Values of maximum atomic spin moment and band gap for crystals that contain chlorine

With PBE+U in VASP, the maximum atomic spin moment and band gap were calculated for 8 crystals that contain chlorine, and the table collects the results. All structures used here had previously been relaxed with PBE. Unlike the other columns, the mean atomic mass is fixed by the formula alone.

```
crystal	max. spin moment of an atom (μB)	mean atomic mass (u)	band gap (eV)
Mn2In2N3Cl3 (P-6m2)	4.4	48.79	0.000
CsNiCl3 (P6_3/mmc)	1.7	59.59	3.409
Mn2PCl (R-3m)	4.3	44.08	2.008
RbNiCl3 (P6_3/mmc)	1.7	50.10	3.315
K6MnCl8 (Fm-3m)	4.7	38.21	4.180
MnH4BrClO2 (Cm)	4.6	22.92	3.579
CsRbNi2Cl6 (P-6m2)	1.7	54.85	3.374
Sc2Mn2N3Cl3 (P-6m2)	4.3	34.82	0.000
```

Averaged over the 3 crystals that contain nickel, the maximum atomic spin moment is 1.7 μB, against 4.5 μB for the rest. Where the mean atomic mass is higher, the maximum atomic spin moment is mostly smaller. The tendency does not hold for Mn2In2N3Cl3 and Sc2Mn2N3Cl3: the mean atomic mass of Mn2In2N3Cl3 is higher (48.79 u against 34.82 u), but its maximum atomic spin moment, 4.4 μB, is larger than that of Sc2Mn2N3Cl3, 4.3 μB.